This table holds calculated values for 6 crystals of three elements. It gives their volume per atom and density. r2SCAN+SOC in the unnamed plane-wave code was used. The column for mean atomic mass follows directly from each formula.

```
crystal                    mean atomic mass (u)  volume per atom (Å³)  density (g/cm³)
CaPd2Ge2 (I4/mmm)                         79.64                18.777            7.043
SrCo2As2 (I4/mmm)                         71.07                18.149            6.502
BaZrO3 (cubic perovskite)                 55.31                14.875            6.174
LuOs2B2 (I4/mmm)                         115.41                12.993           14.750
BaTiO3 (P4mm)                             46.64                12.978            5.967
KTaO3 (cubic perovskite)                  53.61                12.688            7.016
```

The density and the mean atomic mass tend to rise together. A higher density mostly goes with a higher mean atomic mass. The tendency does not hold for KTaO3 and SrCo2As2. The density of KTaO3 is higher (7.016 g/cm³, against 6.502 g/cm³ for SrCo2As2). Its mean atomic mass is lower (53.61 u, against 71.07 u). SrCo2As2 is less dense than KTaO3 because its atoms take up more room. The volumes per atom are 18.149 Å³ and 12.688 Å³. This outweighs the heavier atoms of SrCo2As2.